## Calculated elastic constant C33, entropy at 298 K and transverse speed of sound of crystals of two elements

The table lists the elastic constant C33, entropy at 298 K and transverse speed of sound of 12 crystals of two elements, all calculated with PBEsol in VASP 6.6.1.

```
crystal  structure  C33 (GPa)  entropy at 298 K (J/(K·mol of atoms))  transverse speed of sound (km/s)
Si3Ge          R3m        183                                  22.26                              4.35
Al3Pt2       P-3m1        312                                  29.67                              2.89
Ge2Sn     I4_1/amd         89                                  37.37                              2.46
Al3Cu       P4/mmm        184                                  28.52                              3.60
HfSe       WC type        257                                  32.74                              2.73
Li3P      P6_3/mmc        108                                  20.07                              4.90
Si3Ge        P-4m2        146                                  22.63                              4.34
AlB2        P6/mmm        402                                  11.91                              6.55
Ni3Se2         R32        204                                  29.81                              2.65
Ca2Sb       I4/mmm         97                                  39.21                              2.77
SnP3          R-3m         50                                  29.06                              2.55
Si3C         P-3m1        315                                  18.76                              4.81
```

The highest entropy at 298 K in the table belongs to Ca2Sb (39.21 J/(K·mol of atoms)), the lowest to AlB2 (11.91 J/(K·mol of atoms)). Where the entropy at 298 K is higher, the transverse speed of sound is usually lower. The tendency does not hold for Ca2Sb and SnP3. Of the two, Ca2Sb has the higher entropy at 298 K (39.21 J/(K·mol of atoms) against 29.06 J/(K·mol of atoms)), while its transverse speed of sound is higher: 2.77 km/s against 2.55 km/s.